Density of states near the Fermi level and change in volume per atom for a set of point defects in crystals that contain lead

The table lists the density of states near the Fermi level and change in volume per atom of 10 point defects in crystals that contain lead. All values were calculated with PBEsol in VASP 6.6.1.

| crystal | crystal structure | defect | DOS within 0.4 eV of the Fermi level (states/eV per atom) | change in volume (%) |
|---|---|---|---|---|
| GeSnPb2 | R3m | 25% Sb | 0.27 | 3.241 |
| TiRuPb2O6 | I4/m | 8.33% F | 0.34 | 2.183 |
| Rh3Pb2Se2 | R-3m | Te-doped, cell of 28 atoms | 0.50 | 1.139 |
| Si3Pb | R3m | 8.33% As | 0.23 | 0.934 |
| Au2PbP2 | Cmcm | Cd-doped, cell of 30 atoms | 0.31 | 0.841 |
| LaAgPb5 | P4/mmm | Ca-doped, cell of 28 atoms | 0.45 | -0.217 |
| Ag5Pb2O6 | P-31m | C-doped, cell of 26 atoms | 0.20 | -0.703 |
| CaCdPb | P-62m | 11.1% Sc | 0.27 | -1.115 |
| BaHgPb | C2/m | 25% Sr | 0.36 | -1.650 |
| Zr3Hf2Pb | P-6m2 | 16.7% Ti | 0.94 | -2.007 |

At 3.241 %, the change in volume per atom of GeSnPb2 with 25% Sb is the largest in the set. The change in volume per atom of Zr3Hf2Pb with 16.7% Ti is the smallest, at -2.007 %. The density of states near the Fermi level shows no clear trend with the change in volume per atom.